# Crystals of four elements: calculated density, minimum optical phonon frequency and maximum zone-centre phonon frequency without LO shift

For 6 crystals of four elements, we calculated the density, minimum optical phonon frequency and maximum zone-centre phonon frequency without LO shift using MACE-MPA-0+D3(BJ) as implemented in MACE, and the results are collected here.

| crystal | structure | density (g/cm³) | min. optical phonon at Γ (cm⁻¹) | max. phonon at Γ, no LO shift (cm⁻¹) |
|---|---|---|---|---|
| ZrHfPb2O6 | P4/mmm | 8.99 | −118 | 759.41 |
| MgGe2SnN4 | Cm | 5.38 | −110 | 803.02 |
| Cs2InCuI6 | Fm-3m | 5.13 | 18 | 125.16 |
| Sr2ScNbO6 | Pmm2 | 4.98 | −107 | 778.94 |
| GaSbI3Cl3 | P3 | 4.07 | 40 | 287.13 |
| Mg4ZrTiO8 | C2/m | 3.80 | 60 | 674.70 |

Among these crystals, ZrHfPb2O6 has the highest density (8.99 g/cm³) and Mg4ZrTiO8 the lowest (3.80 g/cm³). The minimum optical phonon frequency and the density broadly move in opposite directions: where the minimum optical phonon frequency is higher, the density is mostly lower. For Cs2InCuI6 and Sr2ScNbO6 the pattern is reversed: Cs2InCuI6 leads in minimum optical phonon frequency (18 cm⁻¹ against −107 cm⁻¹), yet its density is higher (5.13 g/cm³ against 4.98 g/cm³).

Negative entries in the table of phonon frequencies stand for imaginary frequencies. Where they occur, the structure is not stable in the form considered.